This entry collects band gap and volume per atom of 13 crystals that contain oxygen, each obtained with rSCAN in VASP 6.6.1.

| crystal | band gap (eV) | volume per atom (Å³) |
|---|---|---|
| K2PdO2 (Immm) | 1.7 | 17.070 |
| AlSbO4 (P3_221) | 3.4 | 15.251 |
| LaLuO3 (P3m1) | 4.6 | 14.361 |
| Gd2O3 (P-3m1) | 4.1 | 14.136 |
| SrHfO3 (cubic perovskite) | 4.3 | 13.776 |
| NaClO3 (P2_1/m) | 5.7 | 13.402 |
| BaTiO3 (P4mm) | 2.2 | 13.030 |
| HfTiPb2O6 (P4/mmm) | 2.0 | 13.002 |
| AlO (I4/mmm) | 3.0 | 12.673 |
| YAlO3 (R3m) | 3.0 | 12.176 |
| VSnO4 (Pnc2) | 0.2 | 10.807 |
| ScAlGaInO6 (R3) | 3.9 | 10.402 |
| Na2AlGaO4 (C2/m) | 4.7 | 9.755 |

The band gap and the volume per atom show no clear relation in this table. The volumes per atom span 9.755 Å³ (Na2AlGaO4) to 17.070 Å³ (K2PdO2).